The table below lists the minimum direct gaps of 11 crystals of two elements, calculated with evGW@r2SCAN in VASP. The crystal structures had been relaxed with r2SCAN before these calculations. Mean atomic mass in the table comes from the chemical formula, not from the calculations.

```
crystal	structure	mean atomic mass (u)	minimum direct gap (eV)
Si3Ge	R3m	39	2.005
GeC	P6_3mc	42	4.516
MgTe	zinc blende	76	4.422
CdS	P6_3mc	72	2.326
NaN3	C2/m	16	8.925
SrO2	Cmcm	40	6.812
MoSi2	P6_222	51	0.802
MgTe	P4_2/mnm	76	4.412
AlAs	wurtzite	51	2.976
CrSi2	P6_222	36	0.877
HfO2	P2_1/c	70	6.515
```

There is no evident trend linking minimum direct gap to mean atomic mass in the data below. The largest minimum direct gap in the table belongs to NaN3 (8.925 eV), the smallest to MoSi2 (0.802 eV).